Here I have collected transverse speed of sound, density and Young's modulus for 10 crystals that contain scandium. All values were calculated with HSE06, using the unnamed code.

| crystal | structure | transverse speed of sound (km/s) | density (g/cm³) | Young's modulus (GPa) |
|---|---|---|---|---|
| ScAlN2 | P-4m2 | 4.438 | 3.4 | 177 |
| MgScCu2 | Heusler | 2.696 | 4.9 | 94 |
| ScAl3N4 | P-43m | 5.170 | 3.3 | 231 |
| Mg2Sc6N | Fm-3m | 4.144 | 2.9 | 119 |
| YScO3 | Pmn2_1 | 3.274 | 5.2 | 149 |
| Sc2InCu3O6 | C2/m | 2.948 | 5.2 | 122 |
| ScSiO | R-3m | 4.678 | 3.4 | 185 |
| ScCu | CsCl type | 2.919 | 5.2 | 113 |
| ScHfSn | P4/nmm | 2.236 | 8.1 | 105 |
| MgSc3O | Pm-3m | 4.656 | 3.2 | 168 |

ScAl3N4 has the highest Young's modulus here, at 231 GPa, and MgScCu2 the lowest, at 94 GPa. Broadly, a higher transverse speed of sound comes with a higher Young's modulus in this table, although the pattern is not strict.

The tendency does not hold for MgScCu2 and ScHfSn. Although MgScCu2 has the higher transverse speed of sound, 2.696 km/s compared with 2.236 km/s, its Young's modulus of 94 GPa is lower than the 105 GPa of ScHfSn. Averaged over the 3 crystals that contain copper, the Young's modulus is 110 GPa. For the rest it is 162 GPa.